## Calculated mean nearest-neighbour distance and density of crystals that contain indium

The 9 crystals that contain indium in the table are listed with their mean nearest-neighbour distance and density. These were obtained from calculations with vdW-DF-C09 in SIESTA. The column of mean atomic mass is derived from the formula and is not a result of the calculations.

| crystal | structure | mean atomic mass (u) | mean nearest-neighbour distance (Å) | density (g/cm³) |
|---|---|---|---|---|
| In6SbAsP4 | C222 | 84 | 2.607 | 5.0 |
| In5Ag9 | P3m1 | 110 | 2.920 | 9.2 |
| InSe | R3m | 97 | 2.674 | 5.5 |
| Ga3InSb4 | R3m | 101 | 2.686 | 5.5 |
| ScInAsI | P-6m2 | 90 | 2.765 | 4.9 |
| GaInBiAs | Cm | 117 | 2.614 | 6.4 |
| InSi2PO8 | I-4m2 | 27 | 1.710 | 4.6 |
| InSn4 | Ccce | 118 | 3.015 | 6.9 |
| InAg2 | P6_3/mmc | 110 | 2.785 | 9.8 |

In most cases, a crystal whose mean atomic mass is higher also has a higher density. An exception: InSn4, with a higher mean atomic mass than InAg2 (118 u against 110 u), has a density of 6.9 g/cm³, which is lower than the 9.8 g/cm³ of InAg2. InSn4 has heavier atoms than InAg2 and is nevertheless less dense. Its atoms take up more room, 28.450 Å³ per atom compared with 18.691 Å³, and since density is mean atomic mass over volume per atom, this is what makes InSn4 the less dense crystal. Highest value of density: InAg2, 9.8 g/cm³. Lowest value: InSi2PO8, 4.6 g/cm³.